Overview of density of states near the Fermi level and net spin moment per atom in crystals of four elements

This table collects calculated density of states near the Fermi level and net spin moment per atom for 8 crystals of four elements. The calculations used r2SCAN and were carried out in Quantum ESPRESSO. Geometries come from a prior relaxation with PBEsol.

```
crystal,structure,DOS within 0.2 eV of the Fermi level (states/eV per atom),net moment per atom (μB)
CsTiICl2,P4/mmm,0.28,0.40
Mn2Fe2CoNi3,P4mm,0.58,2.01
Ba2TaVO6,P4/mmm,0.24,0.19
Ba2ZrMoO6,Fm-3m,0.31,0.20
Ba2CaOsO6,Fm-3m,0.43,0.20
MnFeCoNi,P4mm,0.72,2.12
ZrVCN,P3m1,0.39,0.29
MnFeNiPd,P4mm,0.55,2.03
```

In general, a larger net spin moment per atom goes with a higher density of states near the Fermi level in this table. One exception is CsTiICl2 compared with Ba2CaOsO6. Its net spin moment per atom of 0.40 μB exceeds the 0.20 μB of Ba2CaOsO6, while its density of states near the Fermi level of 0.28 states/eV per atom is lower than the 0.43 states/eV per atom of Ba2CaOsO6. Crystals that contain iron, 3 in total, average 2.05 μB in net spin moment per atom, compared with 0.26 μB for the remaining ones. The largest and smallest values of net spin moment per atom are found for MnFeCoNi (2.12 μB) and Ba2TaVO6 (0.19 μB) respectively.